**Work function and density of states near the Fermi level for films that contain titanium**

For 7 films that contain titanium I ran LDA calculations in Quantum ESPRESSO. The table shows the resulting work function and density of states near the Fermi level. All geometries had been relaxed with PBEsol before I ran these calculations.

```
crystal        crystal structure                     film  work function (eV)  DOS within 0.2 eV of the Fermi level (states/eV per atom)
TiAl2(010)                     –  12 Å, Al at the surface                 4.5                                                      0.474
HfTiGe2(010)                Amm2                    7.6 Å                 4.1                                                      0.777
ZrTi(100)                      –   8 Å, Ti at the surface                 3.4                                                      1.396
HfTiNi2(001)                   –   8 Å, Ti at the surface                 4.4                                                      1.085
Ti3CN2(001)               I4/mmm                    6.4 Å                 3.3                                                      0.332
Ti2NbN3(001)              I4/mmm                   19.2 Å                 3.6                                                      0.429
Ti2SiGe3(100)                 C2                    8.6 Å                 4.5                                                      0.531
```

Of all the entries, ZrTi(100) comes out with the highest density of states near the Fermi level (1.396 states/eV per atom), while the lowest density of states near the Fermi level belongs to Ti3CN2(001) (0.332 states/eV per atom). I can't see any clear relation between the density of states near the Fermi level and the work function in this table.